Listed below are the formation energy, elastic constant C33, minimum optical phonon frequency and estimated Vickers hardness of 12 crystals that contain phosphorus. All values were calculated with SevenNet-0 using SevenNet 0.13.0.

| crystal | formation energy (eV/atom) | C33 (GPa) | min. optical phonon at Γ (cm⁻¹) | estimated Vickers hardness (GPa) |
|---|---|---|---|---|
| Al2Ga3InP6 (P3m1) | -0.451 | 120.30 | 40.06 | 4 |
| Al5AsP4 (I-4m2) | -0.618 | 116.84 | 82.57 | 5 |
| Al5SbAs2P2 (R3m) | -0.462 | 129.49 | 47.21 | 5 |
| In4As3P (P3m1) | -0.220 | 72.10 | 34.32 | 3 |
| GaIn2As2P (P3m1) | -0.260 | 86.01 | 41.24 | 3 |
| Al2Ga4As3P3 (P-4m2) | -0.456 | 111.73 | 53.77 | 5 |
| GaIn6P7 (R3m) | -0.231 | 102.56 | 31.87 | 4 |
| Ga5SbAs2P2 (R3m) | -0.310 | 108.23 | 35.37 | 4 |
| Al2Ga4Sb3P3 (P-4m2) | -0.271 | 87.01 | 38.84 | 3 |
| Al7Sb2As2P3 (R3m) | -0.428 | 111.91 | 27.58 | 4 |
| AlIn2As2P (I-4m2) | -0.318 | 81.92 | 68.09 | 4 |
| Al2PN (R3m) | -0.729 | 268.87 | 153.26 | 5 |

The formation energy ranges from -0.729 eV/atom for Al2PN to -0.220 eV/atom for In4As3P. The estimated Vickers hardness mostly decreases as the formation energy increases. GaIn6P7 does not follow this tendency. Compared with Al2Ga4Sb3P3, it has the higher formation energy (-0.231 eV/atom against -0.271 eV/atom), but the higher estimated Vickers hardness (4 GPa against 3 GPa). The 8 crystals that contain aluminium have a mean formation energy of -0.467 eV/atom, the others one of -0.255 eV/atom.